Values of mean nearest-neighbour distance and transverse speed of sound for 11 crystals of two elements. They were calculated in UPET 0.3.1 with PET-OMAD-S.

| crystal | structure | mean nearest-neighbour distance (Å) | transverse speed of sound (km/s) |
|---|---|---|---|
| LiBr | wurtzite | 2.5137 | 1.35 |
| SrLi | CsCl type | 3.6184 | 1.88 |
| InP | NiAs type | 2.7500 | 1.98 |
| AgW3 | P2/m | 2.6477 | 2.12 |
| ScAg4 | I4/m | 2.8812 | 2.12 |
| Al4Ag3 | I4/mmm | 2.8023 | 2.30 |
| ZnRh | CsCl type | 2.5730 | 2.76 |
| V2B | CdI2 type | 2.0898 | 3.14 |
| GeO2 | I4_1/amd | 1.8745 | 4.00 |
| ScF3 | ReO3 type | 2.0115 | 4.02 |
| WO3 | P6/mmm | 1.9044 | 4.17 |

Transverse speed of sound ranges from 1.35 km/s for LiBr to 4.17 km/s for WO3. Mean nearest-neighbour distance and transverse speed of sound tend to move in opposite directions. Where the mean nearest-neighbour distance is larger, the transverse speed of sound is mostly lower. Al4Ag3 goes against this: its mean nearest-neighbour distance is larger than that of LiBr (2.8023 Å against 2.5137 Å), yet its transverse speed of sound is higher (2.30 km/s against 1.35 km/s).